### Results for crystals that contain rhodium: density, shear modulus, entropy at 298 K and longitudinal speed of sound

The following table holds the density, shear modulus, entropy at 298 K and longitudinal speed of sound of 12 crystals that contain rhodium. Each value was obtained from a PET-OMAD-S calculation in UPET 0.3.1.

```json
[
  {"crystal": "Sc4Ag3Rh", "structure": "Im-3m", "density (g/cm³)": 6.85, "shear modulus (GPa)": 38, "entropy at 298 K (J/(K·mol of atoms))": 39.13, "longitudinal speed of sound (km/s)": 4.7},
  {"crystal": "Al3RhRu2", "structure": "P-3m1", "density (g/cm³)": 8.16, "shear modulus (GPa)": 109, "entropy at 298 K (J/(K·mol of atoms))": 24.89, "longitudinal speed of sound (km/s)": 6.5},
  {"crystal": "BeAl2Rh3", "structure": "P-3m1", "density (g/cm³)": 8.36, "shear modulus (GPa)": 100, "entropy at 298 K (J/(K·mol of atoms))": 24.56, "longitudinal speed of sound (km/s)": 6.2},
  {"crystal": "LaRh3B", "structure": "Pm-3m", "density (g/cm³)": 10.00, "shear modulus (GPa)": 59, "entropy at 298 K (J/(K·mol of atoms))": 33.19, "longitudinal speed of sound (km/s)": 4.9},
  {"crystal": "TiRh3", "structure": "Cu3Au type", "density (g/cm³)": 10.82, "shear modulus (GPa)": 131, "entropy at 298 K (J/(K·mol of atoms))": 30.49, "longitudinal speed of sound (km/s)": 6.1},
  {"crystal": "CuRh", "structure": "P4/mmm", "density (g/cm³)": 11.02, "shear modulus (GPa)": 72, "entropy at 298 K (J/(K·mol of atoms))": 32.71, "longitudinal speed of sound (km/s)": 5.3},
  {"crystal": "ZrRh3", "structure": "Cu3Au type", "density (g/cm³)": 11.19, "shear modulus (GPa)": 104, "entropy at 298 K (J/(K·mol of atoms))": 32.59, "longitudinal speed of sound (km/s)": 5.6},
  {"crystal": "CuRh3", "structure": "Cu3Au type", "density (g/cm³)": 11.82, "shear modulus (GPa)": 103, "entropy at 298 K (J/(K·mol of atoms))": 32.38, "longitudinal speed of sound (km/s)": 5.7},
  {"crystal": "PdRh3", "structure": "Cu3Au type", "density (g/cm³)": 12.55, "shear modulus (GPa)": 131, "entropy at 298 K (J/(K·mol of atoms))": 31.71, "longitudinal speed of sound (km/s)": 5.9},
  {"crystal": "HfRh3", "structure": "Cu3Au type", "density (g/cm³)": 13.74, "shear modulus (GPa)": 109, "entropy at 298 K (J/(K·mol of atoms))": 34.12, "longitudinal speed of sound (km/s)": 5.2},
  {"crystal": "TaRh3", "structure": "Cu3Au type", "density (g/cm³)": 14.32, "shear modulus (GPa)": 151, "entropy at 298 K (J/(K·mol of atoms))": 31.81, "longitudinal speed of sound (km/s)": 5.7},
  {"crystal": "RhIr3", "structure": "Cu3Au type", "density (g/cm³)": 20.29, "shear modulus (GPa)": 238, "entropy at 298 K (J/(K·mol of atoms))": 33.26, "longitudinal speed of sound (km/s)": 5.8}
]
```

As a rule, a higher longitudinal speed of sound goes with a lower entropy at 298 K, though the rule need not hold for every pair. Compare RhIr3 with ZrRh3. The longitudinal speed of sound is 5.8 km/s for RhIr3 and 5.6 km/s for ZrRh3. The entropy at 298 K, however, is 33.26 J/(K·mol of atoms) for RhIr3 and 32.59 J/(K·mol of atoms) for ZrRh3, so it is higher for RhIr3. At 39.13 J/(K·mol of atoms), the entropy at 298 K of Sc4Ag3Rh is the highest in the table. At the other end stands BeAl2Rh3, with 24.56 J/(K·mol of atoms).